The table below lists the maximum atomic spin moment and volume per atom of 11 crystals of space group P6_3/mmc that contain silicon, all calculated with PBE in VASP.

| crystal | max. spin moment of an atom (μB) | volume per atom (Å³) |
|---|---|---|
| MnSi | 2.6 | 17.1 |
| Nb2Ni3Si | 0.1 | 13.1 |
| LuMnSi3 | 1.2 | 15.5 |
| Ti2Cr3Si | 0.0 | 13.4 |
| Al9Co3Si | 0.0 | 13.8 |
| Mn3Al9Si | 0.0 | 14.2 |
| Y3Fe3SiGe2 | 2.0 | 18.8 |
| Mn3Zn9Si | 2.4 | 14.4 |
| YAlFe3Si | 1.7 | 14.7 |
| Cd9Fe3Si | 2.2 | 18.5 |
| CaCrSi | 3.5 | 21.7 |

Splitting the table helps here. The 3 crystals that contain aluminium average 0.6 μB in maximum atomic spin moment, while the rest average 1.8 μB. Comparing the columns, crystals with a larger maximum atomic spin moment mostly have a larger volume per atom as well. Compare MnSi and Y3Fe3SiGe2. MnSi has the larger maximum atomic spin moment, 2.6 μB against 2.0 μB. But its volume per atom, 17.1 Å³, is smaller than the 18.8 Å³ of Y3Fe3SiGe2. A further exception is found with Nb2Ni3Si and Al9Co3Si. Of the two, Nb2Ni3Si has the larger maximum atomic spin moment, 0.1 μB compared with 0.0 μB for Al9Co3Si, but its volume per atom is smaller, at 13.1 Å³ against 13.8 Å³.